Crystals that contain tin: calculated density and density of states near the Fermi level

Below are calculated values of the density and density of states near the Fermi level for 15 crystals that contain tin, obtained with r2SCAN in the unnamed code.

```
crystal	structure	density (g/cm³)	DOS within 0.2 eV of the Fermi level (states/eV per atom)
TaRu2Sn	Heusler	13.04	1.1
La4InSnPb4	P4/m	8.38	0.5
Co2Sn3Pb	Fmm2	10.10	0.5
ThRu2Sn2	I4/mmm	10.33	0.5
InNiAu2Sn2	Immm	11.30	0.4
AuSn2Sb2	C222	8.52	0.4
CuAgSn3	P3m1	7.67	0.4
InAgAuSn	P3m1	9.85	0.3
InCuSn	Amm2	7.96	0.3
Cu5Sn	C2	9.19	0.3
NiPdSn2	Pmc2_1	9.22	0.3
Cu5Sn	R32	9.20	0.3
MgSn2As2	R-3m	5.66	0.2
GeSnP2	I-42d	4.62	0.2
SnGeSiC	R3m	5.19	0.0
```

Across the table, the density ranges from 4.62 g/cm³ for GeSnP2 to 13.04 g/cm³ for TaRu2Sn. On the whole, crystals with a higher density also tend to have a higher density of states near the Fermi level, although the trend is not without exceptions. InAgAuSn and La4InSnPb4 go against this tendency: with a density of 9.85 g/cm³, InAgAuSn exceeds La4InSnPb4 (8.38 g/cm³) in this respect, yet its density of states near the Fermi level, 0.3 states/eV per atom, is lower than that of La4InSnPb4, 0.5 states/eV per atom.